What this table holds is the maximum atomic spin moment and gap between filled and empty levels of 6 point defects in crystals that contain tantalum. None of it is measured: every value comes from PBE0 calculations run in VASP. The crystal structures were relaxed beforehand with r2SCAN, and these calculations start from those structures.

```
crystal     crystal structure                        defect  max. spin moment of an atom (μB)  gap between filled and empty levels (eV)
ScTaO4                   P2_1                       6.25% N                               0.5                                      3.35
Ta2NbSbO10                 Cm                          5% N                               0.6                                      3.12
LuYTa2O8                   C2     W-doped, cell of 24 atoms                               0.8                                      2.57
Ta3VO10                    Pm                          5% N                               0.6                                      2.21
TaAgO3                   R-3c  Ag vacancy, cell of 39 atoms                               0.1                                      0.00
Li2TaNbO6                  R3    Ni-doped, cell of 40 atoms                               1.6                                      0.00
```

If you run down the column, Ni-doped Li2TaNbO6 has the largest maximum atomic spin moment at 1.6 μB, and the Ag vacancy in TaAgO3 has the smallest at 0.1 μB. Sorting by gap between filled and empty levels leaves the maximum atomic spin moments scattered, so for this set there is no clear link between them.